**Reading a table of elastic constant C12, formation energy and minimum direct gap for crystals that contain oxygen**

Each row of the table is one of 8 crystals that contain oxygen, and the columns give the elastic constant C12, formation energy and minimum direct gap. These values were obtained by calculation with r2SCAN in the unnamed code.

| crystal | structure | C12 (GPa) | formation energy (eV/atom) | minimum direct gap (eV) |
|---|---|---|---|---|
| Sc2O3 | R-3c | 159.7 | −3.835 | 4.85 |
| LaAlO3 | cubic perovskite | 137.1 | −3.617 | 4.14 |
| Sc2ZnO4 | spinel | 123.6 | −3.192 | 3.66 |
| Ag2O | Pn-3m | 82.4 | −0.149 | 0.24 |
| GeO2 | P3_221 | 23.9 | −1.760 | 4.27 |
| GeO2 | P3_121 | 23.8 | −1.760 | 4.27 |
| SnO2 | P3_221 | 13.4 | −1.449 | 2.43 |
| SnO2 | I-42d | 0.8 | −1.405 | 2.96 |

For elastic constant C12, the table runs from 0.8 GPa for SnO2 (I-42d) up to 159.7 GPa for Sc2O3. In this table, formation energy and elastic constant C12 tend to pull against each other, with a higher formation energy in most cases pairing with a lower elastic constant C12. Ag2O and GeO2 (P3_121) run against this tendency. Ag2O has the higher formation energy of the two (−0.149 eV/atom and −1.760 eV/atom), while its elastic constant C12 is higher (82.4 GPa and 23.8 GPa).